For 13 crystals that contain molybdenum, the density of states near the Fermi level and Fermi velocity were calculated with LDA using FLEUR MaX-R8.1, and the results are given below. The calculations used crystal structures that had been relaxed beforehand with r2SCAN.

```
crystal,DOS within 0.2 eV of the Fermi level (states/eV per atom),mean Fermi velocity (×10⁵ m/s)
NbMo (R-3m),0.882,5.790
TiMo (R-3m),1.276,4.109
WMo2 (CdI2 type),0.578,7.412
VMoN2 (P-3m1),0.482,4.887
NiMo (P4/mmm),1.070,3.935
NbMo3 (Cmmm),0.517,7.082
RuMo (WC type),0.907,5.043
TiMo (Cmmm),1.183,4.503
NbMo (CsCl type),0.597,8.320
ZrMoC2 (P4/mmm),0.432,6.183
CoNiMo2 (P3m1),1.066,2.919
MoSiC (I4mm),0.633,4.615
WMo (Cmmm),0.565,7.571
```

The highest Fermi velocity belongs to NbMo (CsCl type), at 8.320 ×10⁵ m/s, while CoNiMo2 has the lowest, at 2.919 ×10⁵ m/s. As a tendency, the Fermi velocity decreases as the density of states near the Fermi level increases, so crystals with a higher density of states near the Fermi level mostly show a lower Fermi velocity. NbMo (CsCl type) and VMoN2 break the pattern. The density of states near the Fermi level is 0.597 states/eV per atom for NbMo (CsCl type) and 0.482 states/eV per atom for VMoN2, yet the Fermi velocity of NbMo (CsCl type), 8.320 ×10⁵ m/s, is higher than the 4.887 ×10⁵ m/s of VMoN2.